This table holds formation energy and band gap for 10 crystals that contain magnesium. The values come from LDA calculations run in GPAW. The mean atomic mass is fixed by the chemical formula rather than computed.

```
crystal      structure  formation energy (eV/atom)  band gap (eV)  mean atomic mass (u)
Mg3ZnCd4S8          Pm                      -1.020          1.687                    53
Na2Mg3Te4        P-43m                      -0.794          2.111                    70
MgZnO2            Ima2                      -2.286          1.926                    30
Mg3Cd       Cu3Au type                      -0.074          0.000                    46
MgAl2InSi2      Pmn2_1                       0.037          0.000                    42
Mg2SnPBr3       P4/mmm                      -1.018          0.000                    63
LiMgPdSn         F-43m                      -0.642          0.000                    64
Mg4Au3Rh         Im-3m                      -0.609          0.000                    99
Mg3HgSe4         P-43m                      -0.978          1.380                    74
MgPbSe2           P3m1                      -0.703          0.774                    97
```

Crystals with a larger band gap mostly have a lower formation energy. The tendency does not hold for MgPbSe2 and Mg2SnPBr3. The band gap of MgPbSe2 is larger, at 0.774 eV against 0.000 eV, but its formation energy is higher: -0.703 eV/atom against -1.018 eV/atom.